Calculated lattice parameter c and Debye temperature for crystals of space group R3m that contain nitrogen

The table below lists the lattice parameter c and Debye temperature of 7 crystals of space group R3m that contain nitrogen, all of which I calculated with LDA in VASP 6.6.1.

| crystal | c (Å) | elastic Debye temperature (K) |
|---|---|---|
| ZnSiN2 | 15.341 | 684.44 |
| HfSi4GeN8 | 14.057 | 856.24 |
| B2PN | 14.338 | 1252.36 |
| Al2PN | 17.345 | 605.33 |
| AlBAsN | 16.166 | 710.30 |
| AlBSbN | 17.225 | 471.44 |
| ZnGeN2 | 15.600 | 551.06 |

The highest Debye temperature in the table belongs to B2PN (1252.36 K), the lowest to AlBSbN (471.44 K). On the whole, the lattice parameter c is smaller where the Debye temperature is higher.

Compare B2PN and HfSi4GeN8. Although the Debye temperature of B2PN (1252.36 K) is higher than that of HfSi4GeN8 (856.24 K), the lattice parameter c of B2PN (14.338 Å) is larger than that of HfSi4GeN8 (14.057 Å). The 3 crystals that contain aluminium have a mean Debye temperature of 595.69 K. The others average 836.02 K.